The table lists the ionisation energy, electron affinity and band gap of 16 films that contain oxygen, calculated with LDA in Quantum ESPRESSO 7.5. The crystal structures had been relaxed with r2SCAN before these calculations.

| crystal | crystal structure | film | ionisation energy (eV) | electron affinity (eV) | band gap (eV) |
|---|---|---|---|---|---|
| BaGeO3(001) | P2_12_12_1 | 19.3 Å | 5.494 | 2.2 | 3.3 |
| MgScGaO4(11-20) | R3m | 4.9 Å | 5.893 | 2.9 | 3.0 |
| MgO(10-10) | wurtzite | 5.7 Å | 5.894 | 2.9 | 3.0 |
| LiHC2O2(010) | P-1 | 14.1 Å | 6.544 | 3.6 | 2.9 |
| CsClO3(11-20) | R3m | 9.5 Å | 6.615 | 1.3 | 5.3 |
| Y2O3(0001) | P-3m1 | 17.4 Å | 6.646 | 2.5 | 4.1 |
| SnO2(001) | Fd-3m | 8.9 Å | 6.665 | 5.5 | 1.1 |
| KBrO3(11-20) | R3m | 17.8 Å | 6.687 | 2.8 | 3.9 |
| PbHBrO(100) | Pnma | 10.9 Å | 6.817 | 4.1 | 2.7 |
| TaAlO4(001) | P2/c | 4.9 Å | 7.056 | 4.4 | 2.6 |
| TaNO(001) | P2_1/c | 10.3 Å | 7.253 | 5.4 | 1.8 |
| CaSO4(001) | Cmcm | 14.0 Å | 7.396 | 1.9 | 5.5 |
| LaVO4(110) | I4_1/amd | 10.5 Å | 7.414 | 4.6 | 2.8 |
| Al2Ge2O7(001) | C2/c | 13.7 Å | 8.116 | 4.7 | 3.4 |
| SiGeO4(001) | P-42_1m | 5.6 Å | 8.283 | 5.4 | 2.9 |
| NaMoO3F(010) | P2_1/m | 7.4 Å | 8.413 | 5.2 | 3.2 |

As a tendency, the electron affinity decreases as the band gap increases, so crystals with a larger band gap mostly show a smaller electron affinity. The tendency does not hold for Al2Ge2O7(001) and LiHC2O2(010). Although the band gap of Al2Ge2O7(001) is larger (3.4 eV against 2.9 eV), its electron affinity is larger (4.7 eV against 3.6 eV).